Computed minimum direct gap and ionisation energy for a set of films with (001) faces that contain oxygen

The table lists the minimum direct gap and ionisation energy of 9 films with (001) faces that contain oxygen, all calculated with LAK in VASP. All calculations start from structures that had been relaxed with r2SCAN.

```
crystal       crystal structure    film  minimum direct gap (eV)  ionisation energy (eV)
SnO2(001)                  Pbcn   5.3 Å                     1.46                     7.6
Ge2SnO6(001)               C2/c   7.9 Å                     1.80                     7.5
HfO2(001)              P4_2/mnm   4.8 Å                     2.85                     5.1
BaO2(001)                I4/mmm  13.5 Å                     2.93                     4.7
MgGeO3(001)                Pnma   5.0 Å                     3.04                     6.5
TiO2(001)                  C2/m  12.5 Å                     3.40                     7.3
CaMoO4(001)              I4_1/a  11.3 Å                     3.80                     7.8
MgHf2O5(001)               Cmcm  10.4 Å                     4.15                     5.7
BaGeO3(001)          P2_12_12_1  12.8 Å                     4.17                     5.5
```

In this table, the ionisation energy and the minimum direct gap show no clear relation.